## Comparison of films that contain hafnium by calculated minimum direct gap, mean nearest-neighbour distance and ionisation energy

Calculations with PBEsol in Quantum ESPRESSO were carried out for 8 films that contain hafnium. The resulting minimum direct gap, mean nearest-neighbour distance and ionisation energy are summarized in the table.

| crystal | crystal structure | film | minimum direct gap (eV) | mean nearest-neighbour distance (Å) | ionisation energy (eV) |
|---|---|---|---|---|---|
| HfSnO4(100) | Cmmm | 16.9 Å | 1.5 | 2.0333 | 7.4 |
| HfNbNO3(100) | P2_1 | 5.0 Å | 2.5 | 1.9516 | 7.0 |
| Sc2HfGeO7(010) | Cm | 8.8 Å | 4.0 | 1.8752 | 6.9 |
| SrHfO3(001) | Pnma | 8.6 Å | 3.6 | 2.0939 | 5.8 |
| Hf2N2O(101) | I4/mmm | 3.7 Å | 3.4 | 1.9829 | 5.3 |
| HfO2(001) | – | 8 Å, Hf at the surface | 3.2 | 1.9926 | 5.2 |
| Y2HfSiO7(010) | Cm | 4.6 Å | 3.5 | 1.8479 | 4.8 |
| BaLa2HfO6(001) | P2_1/c | 8.7 Å | 3.0 | 2.1708 | 4.0 |

When the crystals are compared by minimum direct gap, no consistent pattern in the ionisation energy emerges. The highest ionisation energy in the table is found for HfSnO4(100) (7.4 eV), and the lowest ionisation energy for BaLa2HfO6(001) (4.0 eV).